Data on silicon vacancies: defect formation energy, outward shift of the neighbours and maximum shift of a host atom

The following data cover 8 silicon vacancies. Their defect formation energy, outward shift of the neighbours and maximum shift of a host atom were calculated with PET-OMAD-S, using UPET 0.3.1.

```
crystal,crystal structure,defect,defect formation energy (eV),mean outward shift of neighbours (Å),max. shift of a host atom (Å)
Si4Ge3,Cm,"Si vacancy (site 2 of 8), cell of 27 atoms",2.52,-0.33,0.70
Si2Ge,P3m1,"Si vacancy (site 6 of 8), cell of 35 atoms",2.99,-0.47,1.28
ZrTi3Si8,Amm2,"Si vacancy (next to 6 Si, 4 Ti and 2 Zr), cell of 35 atoms",1.27,-0.02,0.16
Ti3TaSi4,Pmmm,"Si vacancy (site 1 of 2), cell of 31 atoms",2.06,-0.02,0.07
Pt2Si,P31m,"Si vacancy (site 2 of 2), cell of 26 atoms",2.73,-0.05,0.21
LiRh2Si2,P4/mbm,"Si vacancy, cell of 29 atoms",1.50,-0.08,0.46
MoSiC2,P3m1,"Si vacancy (site 2 of 2), cell of 31 atoms",6.38,0.26,0.27
LaPt2Si,R-3m,"Si vacancy, cell of 31 atoms",2.51,0.02,0.14
```

The values of outward shift of the neighbours span the interval between the Si vacancy in Si2Ge, with -0.47 Å, and the Si vacancy in MoSiC2, with 0.26 Å. The maximum shifts of a host atom and outward shifts of the neighbours broadly run in opposite directions: crystals with a larger maximum shift of a host atom mostly show a smaller outward shift of the neighbours. One departure from the tendency involves the Si vacancy in MoSiC2 and the Si vacancy in Ti3TaSi4. Although the Si vacancy in MoSiC2 has the larger maximum shift of a host atom of the two, at 0.27 Å against 0.07 Å, its outward shift of the neighbours of 0.26 Å is larger than the -0.02 Å of the Si vacancy in Ti3TaSi4. Each defect is neutral. Its energy is given for exchange of atoms with the pure elements.